The band gaps of crystals of space group R32 that contain oxygen

The entries of the following table give the band gaps of 8 crystals of space group R32 that contain oxygen, as computed with PBE in FLEUR. Structural relaxation had been carried out with PBEsol before the properties were calculated. The mean atomic mass listed in the table is obtained from the formula, not from the calculations.

```json
[
  {"crystal": "Ta2CuAgO6", "mean atomic mass (u)": 63, "band gap (eV)": 0.82},
  {"crystal": "SrZrAl2O6", "mean atomic mass (u)": 33, "band gap (eV)": 3.60},
  {"crystal": "ZnSiO3", "mean atomic mass (u)": 28, "band gap (eV)": 3.28},
  {"crystal": "ScAlO3", "mean atomic mass (u)": 24, "band gap (eV)": 4.43},
  {"crystal": "ZnSnO3", "mean atomic mass (u)": 46, "band gap (eV)": 1.21},
  {"crystal": "Ta2CuHgO6", "mean atomic mass (u)": 72, "band gap (eV)": 0.00},
  {"crystal": "ZrCdO3", "mean atomic mass (u)": 50, "band gap (eV)": 2.55},
  {"crystal": "HgGeO3", "mean atomic mass (u)": 64, "band gap (eV)": 0.00}
]
```

The band gap and the mean atomic mass broadly move in opposite directions. Where the band gap is larger, the mean atomic mass is usually lower. Comparing SrZrAl2O6 with ZnSiO3 shows a departure from the tendency: SrZrAl2O6 has the larger band gap (3.60 eV versus 3.28 eV) but the higher mean atomic mass (33 u versus 28 u).